The table below gives the minimum direct gaps of 15 crystals that contain oxygen, calculated with mBJ in VASP. The geometries used here are not relaxed with the same method as the properties. They come from an earlier relaxation with r2SCAN. The mean atomic mass is not a calculated result but follows directly from the chemical formula.

```
crystal            structure  mean atomic mass (u)  minimum direct gap (eV)
Ag2BiO3                 Pnn2                  78.8                     1.23
SrHfO3      cubic perovskite                  62.8                     5.68
BaNaHfNbO6             F-43m                  52.8                     3.49
HfGeO4                  Cmmm                  52.5                     3.52
SnTe2O6                 Pa-3                  52.2                     5.00
Lu2ScAlO6               I4/m                  51.8                     5.60
Ti2SnPbO6             P4/mmm                  51.8                     1.51
LaTiAlPbO6          P4_2/mmc                  51.7                     2.61
Ba2ScNbO6              Fm-3m                  50.9                     3.63
Hf2Al2O7                C2/m                  47.5                     5.66
CaSn2O5                 Cmcm                  44.7                     3.40
Ca2ZrHfO6             P4/mmm                  44.6                     4.90
Sr3Nb2O8                R-3m                  44.4                     5.71
NaLaZr2O6              I-42m                  44.0                     4.19
CaZn3O4                 Amm2                  37.5                     3.16
```

- In terms of minimum direct gap, Sr3Nb2O8 (5.71 eV) and Ag2BiO3 (1.23 eV) mark the two ends of the range.
- No clear relationship between the mean atomic mass and the minimum direct gap emerges from this table.
- SnTe2O6 and Ti2SnPbO6 are practically level in mean atomic mass, with 52.2 u and 51.8 u, yet their minimum direct gap differs clearly, being 5.00 eV for the former and 1.51 eV for the latter.